**Results for point defects in crystals that contain hydrogen: gap between filled and empty levels and maximum atomic spin moment**

Calculations with LDA in CP2K 2026.2 were carried out for 7 point defects in crystals that contain hydrogen, and the resulting gap between filled and empty levels and maximum atomic spin moment are collected below. Relaxation of the structures had been carried out beforehand with PBEsol.

```
crystal      crystal structure                                      defect  gap between filled and empty levels (eV)  max. spin moment of an atom (μB)
RbH                  rock salt                 H vacancy, cell of 31 atoms                                      0.00                               0.2
Na2H6SeSO10                 P1  Na vacancy (site 1 of 2), cell of 39 atoms                                      0.00                               0.2
MgH4C4O4                    C2            H interstitial, cell of 27 atoms                                      0.71                               0.7
RbCdH2I3O                   Cc                   N-doped, cell of 32 atoms                                      1.17                               0.8
CsHClF                    Ima2                   S-doped, cell of 32 atoms                                      0.34                               0.8
PH4F                    P6_3mc                   O-doped, cell of 36 atoms                                      1.23                               1.0
CrH12IN4Cl2               C2/m          I-on-Cl antisite, cell of 40 atoms                                      1.91                               3.1
```

Crystals with a larger maximum atomic spin moment tend to have a larger gap between filled and empty levels as well, though not without exceptions. One departure from this is found for S-doped CsHClF compared with the H interstitial in MgH4C4O4. The maximum atomic spin moment is larger for S-doped CsHClF (0.8 μB against 0.7 μB), but the gap between filled and empty levels is smaller (0.34 eV against 0.71 eV).